Surface energy and mean nearest-neighbour distance of films with (111) faces

The table lists surface energy and mean nearest-neighbour distance for 11 films with (111) faces. All values were calculated with SevenNet-0 in SevenNet.

| crystal | crystal structure | film | surface energy (J/m²) | mean nearest-neighbour distance (Å) |
|---|---|---|---|---|
| La3In(111) | Cu3Au type | 5.9 Å | 0.412 | 3.33 |
| Au(111) | fcc | 11.8 Å | 0.718 | 2.95 |
| Al(111) | fcc | 11.6 Å | 0.589 | 2.84 |
| FePd3(111) | Cu3Au type | 6.6 Å | 1.453 | 2.67 |
| Al3Cu(111) | Cu3Au type | 4.5 Å | 0.675 | 2.60 |
| Co3W(111) | Cu3Au type | 8.3 Å | 2.602 | 2.47 |
| PdSe2(111) | Pa-3 | 7.3 Å | 0.234 | 2.46 |
| PbF2(111) | fluorite | 6.9 Å | 0.188 | 2.43 |
| NiSi2(111) | fluorite | 9.4 Å | 0.801 | 2.33 |
| CeO2(111) | fluorite | 6.3 Å | 0.653 | 2.31 |
| Pt3O4(111) | Pm-3n | 4.8 Å | 1.029 | 1.94 |

For mean nearest-neighbour distance, the top value is 3.33 Å, for La3In(111). The bottom value is 1.94 Å, for Pt3O4(111). There is no clear link between surface energy and mean nearest-neighbour distance here.